# Films that contain magnesium: electron affinity, band gap, surface energy and ionisation energy

Below are 11 films that contain magnesium with their electron affinity, band gap, surface energy and ionisation energy. We computed them with HSE06, using the unnamed code.

\begin{tabular}{lrrrrrr}
\hline
crystal & crystal structure & film & electron affinity (eV) & band gap (eV) & surface energy (J/m²) & ionisation energy (eV) \\
\hline
MgVO3(110) & Cmcm & 9.3 Å & 2.238 & 3.553 & 1.3 & 5.8 \\
MgSiO3(110) & Cmcm & 10.3 Å & 1.961 & 5.138 & 1.5 & 7.1 \\
MgSn2Pb2Se5(100) & Imm2 & 8.3 Å & 3.233 & 1.510 & 0.2 & 4.7 \\
Mg2InCuS4(100) & I-42m & 11.2 Å & 3.386 & 2.373 & 1.1 & 5.8 \\
Mg2C(111) & antifluorite & 9.4 Å & 1.990 & 1.239 & 1.0 & 3.2 \\
Mg2SbN3(100) & Cmc2\_1 & 5.1 Å & 2.893 & 2.429 & 1.4 & 5.3 \\
Ba2MgAs2(100) & Cmc2\_1 & 6.8 Å & 2.885 & 0.569 & 0.8 & 3.5 \\
MgZn2N2(10-11) & P-3m1 & 7.7 Å & 2.984 & 1.440 & 1.1 & 4.4 \\
Mg2AlAgS4(100) & I-42m & 11.3 Å & 4.402 & 2.523 & 0.9 & 6.9 \\
MgZn2P2(11-20) & P-3m1 & 3.9 Å & 3.277 & 2.168 & 0.7 & 5.4 \\
MgTiO3(11-20) & R3c & 10.1 Å & 3.479 & 4.553 & 1.4 & 8.0 \\
\hline
\end{tabular}

Where the band gap is larger, the surface energy is usually higher too. MgZn2P2(11-20) and Mg2C(111) break the trend. With 2.168 eV, the band gap of MgZn2P2(11-20) is larger than the 1.239 eV of Mg2C(111). The surface energy of MgZn2P2(11-20) is lower, though: 0.7 J/m² against 1.0 J/m². Across the table, the surface energy ranges from 0.2 J/m² for MgSn2Pb2Se5(100) to 1.5 J/m² for MgSiO3(110).